Calculated values (PBEsol, VASP) of the band gap, Poisson's ratio and Debye temperature for 16 crystals that contain beryllium follow.

```
crystal       structure  band gap (eV)  Poisson's ratio  elastic Debye temperature (K)
ZnBeCdTe3          P3m1            1.2           0.3041                            216
BeAg2GeS4         I-42m            0.6           0.3395                            300
BeCd2Te2Se        I-4m2            0.9           0.3250                            207
HfBeAg2S4         I-42m            1.8           0.4287                            177
Mg3BeSe4          P-43m            2.6           0.3355                            279
BeH2             rutile            3.3           0.1882                           1458
Be2SiSnSbAs3         P1            0.2           0.2338                            356
BeSe          rock salt            0.0           0.1941                            511
ZnBeSe2           P-4m2            2.4           0.2758                            341
MgBe3O4              Pm            5.4           0.2880                            910
BePd2            I4/mmm            0.0           0.3261                            399
BeCdTeSe           Pmm2            1.0           0.3119                            239
Ta3Be2           P4/mbm            0.0           0.2636                            395
BeAg2SnS4         I-42m            0.3           0.3563                            264
MgBeO2             P3m1            4.5           0.3414                            683
CaBe2As2          P-3m1            0.6           0.2343                            444
```

Compare BeAg2GeS4 and MgBeO2: Poisson's ratio 0.3395 and 0.3414, band gap 0.6 eV and 4.5 eV. Similar in one, clearly apart in the other. Band gap does not follow Poisson's ratio in any clear way across these crystals. The 3 crystals that contain magnesium have a mean band gap of 4.2 eV, the others one of 0.9 eV. Remark: PBEsol usually underestimates band gaps compared with measurement.